# Maximum gap near the Fermi level and distance to the site's neighbours for a set of point defects in crystals that contain sulfur

Listed below are 19 point defects in crystals that contain sulfur. For each, the maximum gap near the Fermi level and distance to the site's neighbours were obtained by calculation with PBEsol in VASP.

```
crystal     crystal structure                                                             defect  max. gap near the Fermi level (eV)  mean distance to neighbours (Å)
ZnHgS2                   P3m1                                                           11.1% Ga                                 0.5                             2.30
Zn2SeS                 Pmn2_1                                         Br-doped, cell of 32 atoms                                 1.4                             2.66
Zn5Se2S3                  R3m                                                           6.67% Ga                                 1.1                             2.50
SnS2                    I-42d                                         Bi-doped, cell of 30 atoms                                 1.1                             2.60
TiSn3S8                  R-3m                                          N-doped, cell of 24 atoms                                 0.4                             2.04
Ag3SBr                     R3                                                             25% Se                                 0.6                             2.75
Al2CS                     R3m                                                           14.3% As                                 1.0                             2.39
Cd3HgSeS3                P3m1                                                           8.33% In                                 0.2                             2.59
CdPb4SeS4                  Cm                                                            12.5% P                                 0.5                             2.83
Zn3Cd3SeS5               P3m1                                          P-doped, cell of 36 atoms                                 0.9                             2.46
Zn2HgS3                  P3m1                                          P-doped, cell of 36 atoms                                 0.2                             2.39
Zn3SeS2                    Cm                                                           8.33% Sb                                 1.1                             2.54
ZnCo2S4                spinel                                         Ti-doped, cell of 28 atoms                                 0.4                             2.41
Zn6SeS5                  P3m1                                          P-doped, cell of 48 atoms                                 1.5                             2.29
Bi3SbS6                     –                                  Pb-doped, sheet, cell of 20 atoms                                 0.6                             2.89
InAgS2                   Fdd2  Pb-doped, −1% biaxial strain in the (110) plane, cell of 32 atoms                                 0.6                             2.80
ZnS                  wurtzite                                                             25% Au                                 0.6                             2.40
Zn2Cd2SeS3                 Pm                                                           8.33% Sb                                 0.6                             2.63
Cd4SeS3                  P3m1                                         Cu-doped, cell of 32 atoms                                 0.7                             2.32
```

The largest distance to the site's neighbours in the table belongs to Pb-doped Bi3SbS6, with 2.89 Å, and the smallest to N-doped TiSn3S8, with 2.04 Å. No systematic dependence of the maximum gap near the Fermi level on the distance to the site's neighbours can be discerned among the crystals listed. Although the distance to the site's neighbours of Br-doped Zn2SeS (2.66 Å) is close to that of Zn2Cd2SeS3 with 8.33% Sb (2.63 Å), their maximum gap near the Fermi level differs markedly: 1.4 eV against 0.6 eV.